# Crystals of two elements: band gaps

These 6 crystals of two elements are listed with their band gaps, which we calculated with r2SCAN+D4 in VASP. Structure relaxation was done first, with HSE06, and the values here build on those structures. No calculation is needed for the mean atomic mass, since the formula fixes it.

```
crystal  structure  mean atomic mass (u)  band gap (eV)
In2O3         R-3c                  55.5          1.825
TeO2      P4_12_12                  53.2          3.414
ZnS         P6_3mc                  48.7          2.645
Na3Sb        Fm-3m                  47.7          1.130
Li3Sb        Fm-3m                  35.6          1.095
MgS       wurtzite                  28.2          4.141
```

The largest band gap belongs to MgS, at 4.141 eV, and the smallest band gap to Li3Sb, at 1.095 eV. Knowing the band gap here tells you little about the mean atomic mass.